Using VASP, I obtained the maximum shift of a host atom, gap between filled and empty levels and outward shift of the neighbours of 8 point defects in crystals that contain lead at the PBEsol level. These calculated values are listed in the table.

| crystal | crystal structure | defect | max. shift of a host atom (Å) | gap between filled and empty levels (eV) | mean outward shift of neighbours (Å) |
|---|---|---|---|---|---|
| PbSnS2 | C2/m | Pb vacancy, cell of 31 atoms | 0.172 | 0.00 | 0.10 |
| Pb3TeSe2 | Immm | Pb vacancy (site 2 of 2), cell of 29 atoms | 0.216 | 0.00 | 0.00 |
| Sn3Pb5Se8 | P2/m | Se-on-Pb antisite (site 3 of 3), cell of 32 atoms | 0.186 | 0.00 | −0.02 |
| HgPb3Te3Se | Amm2 | Pb-on-Se antisite, cell of 32 atoms | 0.243 | 0.00 | 0.03 |
| Cd2PbTe2Se | Cm | Cd vacancy (site 4 of 4), cell of 35 atoms | 0.351 | 0.00 | −0.19 |
| CdPb3Te2Se2 | R-3m | Pb-on-Cd antisite, cell of 32 atoms | 0.125 | 0.22 | 0.12 |
| PbGeO3 | cubic perovskite | Pb-on-Ge antisite, cell of 40 atoms | 0.278 | 0.24 | 0.14 |
| MgPbO2 | P4/nmm | Pb-on-Mg antisite, cell of 32 atoms | 0.471 | 1.83 | 0.06 |

In this set, the outward shift of the neighbours is largest for the Pb-on-Ge antisite in PbGeO3 and smallest for the Cd vacancy in Cd2PbTe2Se, at 0.14 Å and −0.19 Å respectively. The outward shift of the neighbours and the gap between filled and empty levels broadly go together in this table. A larger outward shift of the neighbours usually comes with a larger gap between filled and empty levels. The trend breaks down for the Pb-on-Cd antisite in CdPb3Te2Se2 relative to the Pb-on-Mg antisite in MgPbO2. Its outward shift of the neighbours is larger, at 0.12 Å against 0.06 Å, but its gap between filled and empty levels is smaller, at 0.22 eV against 1.83 eV. I find a mean outward shift of the neighbours of −0.01 Å for the 5 crystals that contain selenium, and of 0.10 Å for the rest.